### Formation energy and density of states near the Fermi level across a set of crystals that contain niobium

We calculated the formation energy and density of states near the Fermi level of 9 crystals that contain niobium with PBE, running the calculations in GPAW. The table gathers the results. The mean atomic mass was not calculated in the usual sense. You can get it from the formula alone.

```
crystal    structure  formation energy (eV/atom)  mean atomic mass (u)  DOS within 0.2 eV of the Fermi level (states/eV per atom)
YNbZnCo         Amm2                      −0.012                    77                                                       0.81
NbMo5           P2/m                      −0.054                    95                                                       0.53
TiNbMo2      Heusler                      −0.089                    83                                                       1.16
Nb2WGe6         C222                      −0.203                    89                                                       0.33
TaNbSiGe        Pmmm                      −0.210                    94                                                       0.48
HfNbSiGe        Pmmm                      −0.340                    93                                                       0.53
NbSnPb2S6     P4/mmm                      −0.348                    82                                                       0.20
TaNb2CN2        Immm                      −0.876                    68                                                       0.44
NbPb2BiO6     P4/mmm                      −1.433                    81                                                       0.20
```

A crystal with a higher density of states near the Fermi level will, more often than not, also have a higher formation energy. HfNbSiGe and Nb2WGe6 run against this tendency. HfNbSiGe has the higher density of states near the Fermi level of the two (0.53 states/eV per atom and 0.33 states/eV per atom), while its formation energy is lower (−0.340 eV/atom and −0.203 eV/atom).